The table lists the band gap, mean nearest-neighbour distance and electron affinity of 8 films with (010) faces that contain phosphorus, which we calculate with PBE in the unnamed code.

| crystal | crystal structure | film | band gap (eV) | mean nearest-neighbour distance (Å) | electron affinity (eV) |
|---|---|---|---|---|---|
| Ga3Sb2P(010) | Imm2 | 12.7 Å | 0.24 | 2.488 | 4.27 |
| Al5Ga5In5As9P6(010) | – | 10 Å, P at the surface | 0.83 | 2.462 | 4.28 |
| GaInAsP(010) | Cm | 8.2 Å | 1.30 | 2.447 | 3.89 |
| Ga4SbAs2P(010) | Cm | 8.2 Å | 1.03 | 2.446 | 3.89 |
| Ga3As2P(010) | Imm2 | 6.0 Å | 0.46 | 2.423 | 4.72 |
| In4As2PN(010) | Cm | 6.2 Å | 0.64 | 2.381 | 4.39 |
| AlGa2AsP2(010) | – | 12 Å, As at the surface | 1.10 | 2.374 | 4.16 |
| Al2GaAs2P(010) | Cm | 4.0 Å | 1.94 | 2.356 | 3.68 |

The largest band gap belongs to Al2GaAs2P(010), with 1.94 eV. At the other end, the band gap of Ga3Sb2P(010) is smallest, with 0.24 eV. The electron affinity and the band gap run in opposite directions, with a larger electron affinity generally going with a smaller band gap.

The tendency does not hold for In4As2PN(010) and Ga3Sb2P(010). With an electron affinity of 4.39 eV, In4As2PN(010) exceeds Ga3Sb2P(010) (4.27 eV) in this respect, but its band gap of 0.64 eV is larger than that of Ga3Sb2P(010), which is 0.24 eV. Averaged over the 3 crystals that contain aluminium, the band gap is 1.29 eV, compared with 0.73 eV for the rest.